**Poisson's ratio, density and transverse speed of sound across crystals of space group Pm**

The following table gives Poisson's ratio, density and transverse speed of sound for 10 crystals of space group Pm. The values were obtained from PET-OMAD-S calculations performed with UPET.

| crystal | Poisson's ratio | density (g/cm³) | transverse speed of sound (km/s) |
|---|---|---|---|
| Ti3VSi4 | 0.2317 | 4.5 | 4.7 |
| Hf4Ti2C3N3 | 0.2141 | 11.0 | 3.9 |
| HfTi2TaSi8 | 0.2317 | 6.5 | 3.8 |
| NbZn2BiN4 | 0.3189 | 7.8 | 2.6 |
| TaNbP2 | 0.3501 | 8.0 | 2.6 |
| TiPtSiGe | 0.3449 | 9.1 | 2.4 |
| In2AsP | 0.2954 | 5.2 | 2.3 |
| Ta3NbSe6 | 0.2832 | 9.5 | 2.2 |
| GaIn3SbAs3 | 0.2980 | 5.6 | 2.1 |
| In3AgSbAsSe2 | 0.3418 | 5.7 | 1.7 |

In terms of density, Hf4Ti2C3N3 (11.0 g/cm³) and Ti3VSi4 (4.5 g/cm³) mark the two ends of the range. For these crystals, density and transverse speed of sound vary largely independently of one another. Separating the table into the 3 crystals that contain indium and the rest gives mean values of density of 5.5 g/cm³ and 8.1 g/cm³, respectively.